## Calculated surface energy and mean nearest-neighbour distance for films that contain gallium

We calculated the surface energy and mean nearest-neighbour distance of 7 films that contain gallium with PET-OMat-S, using UPET 0.3.1, and list them in the table.

```
crystal             crystal structure    film  surface energy (J/m²)  mean nearest-neighbour distance (Å)
GaIn3Sb4(010)                      Cm   9.3 Å                   0.36                                 2.78
Ga2InSb3(11-20)                  P3m1   6.6 Å                   0.40                                 2.72
GaIn2As3(100)                   I-4m2   6.3 Å                   0.50                                 2.59
Al3Ga2SbAs4(11-20)                R3m   6.2 Å                   0.60                                 2.49
CaGa3Si(100)                     I4mm   6.8 Å                   0.47                                 2.69
Al5GaSb6(010)                      Cm  13.2 Å                   0.55                                 2.68
MnGaNi2(100)                   I4/mmm   3.7 Å                   1.73                                 2.44
```

The mean nearest-neighbour distance and the surface energy largely run against each other: a larger mean nearest-neighbour distance usually comes with a lower surface energy. Al5GaSb6(010) and GaIn2As3(100) provide a counterexample. The mean nearest-neighbour distance of Al5GaSb6(010) is larger (2.68 Å against 2.59 Å), but the surface energy of Al5GaSb6(010) is higher (0.55 J/m² against 0.50 J/m²).

The 4 crystals that contain antimony have a mean surface energy of 0.48 J/m², against 0.90 J/m² for the others. The surface energy ranges from 0.36 J/m² for GaIn3Sb4(010) up to 1.73 J/m² for MnGaNi2(100).